## Crystals that contain arsenic: minimum direct gaps

Using PBE0@PBE in GPAW 26.7.0, minimum direct gaps were calculated for 16 crystals that contain arsenic, and the table gives the results. The crystal structures were relaxed beforehand with another method, PBE. Only the formula is needed for the mean atomic mass, so this column is not a calculated result.

| crystal | minimum direct gap (eV) | mean atomic mass (u) |
|---|---|---|
| AlGa2SbAs2 (Imm2) | 1.37 | 73 |
| GaInAsP (Pmn2_1) | 1.56 | 73 |
| Al3GaIn2As6 (Cm) | 1.78 | 69 |
| Na2LiGaAs2 (Cmce) | 1.94 | 45 |
| Ga2AsP (R3m) | 2.13 | 61 |
| InHgAsS3 (Cc) | 2.18 | 81 |
| GaAlAs2 (C2) | 2.25 | 62 |
| Ga8As3P5 (Pm) | 2.30 | 59 |
| Al2GaAs3 (P3m1) | 2.33 | 58 |
| AuSn2AsO6 (Pmm2) | 2.37 | 61 |
| AlGa3AsP3 (Amm2) | 2.73 | 50 |
| Al4AsP3 (Cm) | 3.09 | 34 |
| AgAsO3 (C2/c) | 3.09 | 46 |
| Au2AsPO8 (C2) | 4.26 | 52 |
| Cd2As2O7 (C2/m) | 4.38 | 44 |
| Zn2As2O7 (C2/m) | 4.72 | 36 |

The minimum direct gap is largest for Zn2As2O7 (4.72 eV) and smallest for AlGa2SbAs2 (1.37 eV). The mean atomic mass and the minimum direct gap tend to move in opposite directions: a crystal whose mean atomic mass is higher usually has a smaller minimum direct gap. Compare AuSn2AsO6 with Na2LiGaAs2: AuSn2AsO6 has the higher mean atomic mass, 61 u against 45 u, and still its minimum direct gap (2.37 eV) is larger than that of Na2LiGaAs2 (1.94 eV). In InHgAsS3 versus Al3GaIn2As6 the tendency breaks down too. Although InHgAsS3 has the higher mean atomic mass, at 81 u against 69 u, the minimum direct gap of InHgAsS3 (2.18 eV) is larger than that of Al3GaIn2As6 (1.78 eV). The 5 crystals that contain oxygen have a mean minimum direct gap of 3.76 eV, the others one of 2.15 eV.